What you see in the table are the density and density of states near the Fermi level of 10 crystals that contain tin, calculated with optB86b-vdW using VASP.

| crystal | structure | density (g/cm³) | DOS within 0.2 eV of the Fermi level (states/eV per atom) |
|---|---|---|---|
| NiPtSn2 | P-3m1 | 10.87 | 0.4 |
| AuSn | NiAs type | 11.31 | 0.3 |
| Si2GeSnN4 | I-4 | 4.95 | 0.1 |
| Ag3Sn | P-3m1 | 9.48 | 0.3 |
| GeSnAs2 | I-42d | 5.69 | 0.3 |
| InSn | NiAs type | 6.64 | 0.5 |
| Ge2SnPb | P-4m2 | 6.25 | 0.1 |
| Ru3SnC | Pm-3m | 10.66 | 0.3 |
| GeSnPb3C3 | P3m1 | 8.15 | 0.2 |
| Si2Sn | P6/mmm | 4.78 | 0.6 |

The 4 crystals that contain germanium have a mean density of states near the Fermi level of 0.2 states/eV per atom. For the rest, the mean is 0.4 states/eV per atom. In this table there is no clear connection between the density of states near the Fermi level and the density.